Density and volume per atom of crystals that contain lanthanum, calculated values

For 11 crystals that contain lanthanum, the density and volume per atom given below were calculated at the PBEsol level using Quantum ESPRESSO.

\begin{tabular}{lrr}
\hline
crystal & density (g/cm³) & volume per atom (Å³) \\
\hline
La4Hf3TiO14 (R-3m) & 7.598 & 13.54 \\
LaZnNi4 (P-6m2) & 8.531 & 14.24 \\
LaNi4Pd (Cmmm) & 9.143 & 14.53 \\
La2WO6 (I-42m) & 6.297 & 16.34 \\
LaCu2Si2 (Fmmm) & 6.476 & 16.52 \\
LaIr2Si2 (P4/nmm) & 11.136 & 17.28 \\
NaLaCd4P4 (P2/m) & 5.476 & 22.30 \\
La2PS (P4/mmm) & 5.531 & 25.58 \\
LaBrCl2 (Pm) & 4.422 & 27.20 \\
LiLa3 (Cu3Au type) & 5.607 & 31.37 \\
LaI3 (P6\_3/m) & 5.679 & 37.98 \\
\hline
\end{tabular}

- Of all entries, the density is highest for LaIr2Si2, at 11.136 g/cm³, and lowest for LaBrCl2, at 4.422 g/cm³.
- The table shows volume per atom and density moving in opposite directions: where the volume per atom is larger, the density is mostly lower.
- The tendency does not hold for LaIr2Si2 and La4Hf3TiO14. Although LaIr2Si2 has a larger volume per atom (17.28 Å³, against 13.54 Å³ for La4Hf3TiO14), its density of 11.136 g/cm³ is higher than the 7.598 g/cm³ of La4Hf3TiO14.
- That LaIr2Si2 is denser than La4Hf3TiO14 while having the larger volume per atom is explained by atomic mass alone. Its atoms average 116 u, whereas those of La4Hf3TiO14 average 62 u.